The table lists the outward shift of the neighbours and defect formation energy of 10 point defects in crystals that contain gallium, calculated with PBEsol in VASP.

\begin{tabular}{lrrrr}
\hline
crystal & crystal structure & defect & mean outward shift of neighbours (Å) & defect formation energy (eV) \\
\hline
GaIn5As6 & Amm2 & In vacancy (next to 6 As and 2 In), cell of 23 atoms & -0.094 & 0.85 \\
Al3Ga2BN6 & P31m & Al-on-Ga antisite, cell of 36 atoms & -0.046 & -1.66 \\
GaRu3 & P6\_3/mmc & Ru-on-Ga antisite, cell of 24 atoms & -0.017 & -0.55 \\
Al2Ga3Sb3As2 & Imm2 & Ga-on-Al antisite, cell of 30 atoms & -0.012 & 0.03 \\
AlGaAu & I-4m2 & Au-on-Ga antisite, +4.5\% biaxial strain in the (001) plane, cell of 24 atoms & 0.002 & 0.37 \\
Ga2AsP & R3m & As-on-P antisite, cell of 28 atoms & 0.067 & 0.15 \\
GaIn3N4 & P3m1 & In-on-Ga antisite, cell of 32 atoms & 0.136 & 0.72 \\
AlGa3O6 & R3 & Al vacancy, cell of 39 atoms & 0.180 & 12.34 \\
ZnGa4CdO8 & F-43m & Cd-on-Ga antisite, cell of 28 atoms & 0.185 & 4.14 \\
Al4Ga2PN5 & P3m1 & Al vacancy (site 3 of 4), cell of 35 atoms & 0.359 & 6.67 \\
\hline
\end{tabular}

With 0.359 Å, the Al vacancy in Al4Ga2PN5 has the largest outward shift of the neighbours of all, while the outward shift of the neighbours of the In vacancy in GaIn5As6, -0.094 Å, is the smallest in the table. On the whole, a larger outward shift of the neighbours goes with a higher defect formation energy. The Ga-on-Al antisite in Al2Ga3Sb3As2 and the In vacancy in GaIn5As6 depart from this pattern. The outward shift of the neighbours is larger for the Ga-on-Al antisite in Al2Ga3Sb3As2 (-0.012 Å) than for the In vacancy in GaIn5As6 (-0.094 Å), yet the defect formation energy of the Ga-on-Al antisite in Al2Ga3Sb3As2, at 0.03 eV, is lower than the 0.85 eV found for the In vacancy in GaIn5As6. The 3 crystals that contain arsenic have a mean outward shift of the neighbours of -0.013 Å, the others one of 0.114 Å.